**Calculated mean nearest-neighbour distance, minimum direct gap and formation energy of crystals that contain vanadium**

I calculated the mean nearest-neighbour distance, minimum direct gap and formation energy of 8 crystals that contain vanadium with PBE in VASP 6.6.1 and list the results in the table below.

```
crystal	structure	mean nearest-neighbour distance (Å)	minimum direct gap (eV)	formation energy (eV/atom)
VAlO4	P6_3mc	1.7202	3.288	-2.6760
Li3VTe4O12	P1	1.8777	1.978	-1.5154
NbVTl6O8	Amm2	2.0931	2.218	-1.5580
VGaO4	Pmc2_1	1.8709	1.436	-1.9815
V2Cd2O7	C2/m	1.8213	2.641	-1.9818
Li2NbVO6	R3	1.8546	2.704	-2.4539
Mg2VAlO6	Cc	1.8039	3.039	-2.6818
V3In3N8	P-6	1.8592	0.827	-0.2100
```

NbVTl6O8 shows the largest mean nearest-neighbour distance in the table, 2.0931 Å, while VAlO4 shows the smallest, 1.7202 Å. A larger mean nearest-neighbour distance mostly goes along with a higher formation energy in this set.

Compare NbVTl6O8 and V3In3N8. The mean nearest-neighbour distance of NbVTl6O8 is larger (2.0931 Å against 1.8592 Å), but its formation energy is lower (-1.5580 eV/atom against -0.2100 eV/atom), contrary to the tendency. Li2NbVO6 and V3In3N8 have nearly the same mean nearest-neighbour distance (1.8546 Å and 1.8592 Å) but clearly different formation energies (-2.4539 eV/atom and -0.2100 eV/atom).